### Summary of shear modulus, effective electron mass, effective hole mass and electronic permittivity across crystals that contain germanium

For 8 crystals that contain germanium, the table lists shear modulus, effective electron mass, effective hole mass and electronic permittivity. These are calculated values, obtained with PBE in VASP.

```
crystal           shear modulus (GPa)  electron mass (mₑ)  hole mass (mₑ)  electronic relative permittivity
SiGe5N8 (R-3m)                 170.24                0.32            0.77                              6.72
Ge2N2O (Cmc2_1)                 60.04                0.31            1.52                              4.15
Ge2N2O (Imm2)                   53.79                0.33            1.35                              4.19
TiGe2SnO6 (R3m)                 36.17                1.35            2.22                              5.79
SiGeO4 (P-42_1m)               157.27                0.33            1.33                              3.94
Zr3GeO8 (Cmmm)                  97.23                0.69            2.10                              5.06
HfGeO4 (I-4m2)                  58.97                0.51            3.86                              4.24
Si2GeSnO8 (Immm)               133.06                0.29            1.38                              4.06
```

- On the whole, crystals with a higher shear modulus have a smaller effective hole mass, though not without exceptions.
- Zr3GeO8 goes against this: its shear modulus is higher than that of Ge2N2O (Imm2) (97.23 GPa against 53.79 GPa), yet its effective hole mass is larger (2.10 mₑ against 1.35 mₑ).
- Compare Ge2N2O (Cmc2_1) and HfGeO4: nearly equal in shear modulus (60.04 GPa, 58.97 GPa), yet clearly apart in effective hole mass (1.52 mₑ, 3.86 mₑ).
- Averaged over the 3 crystals that contain silicon, the shear modulus is 153.52 GPa. For the others it is 61.24 GPa.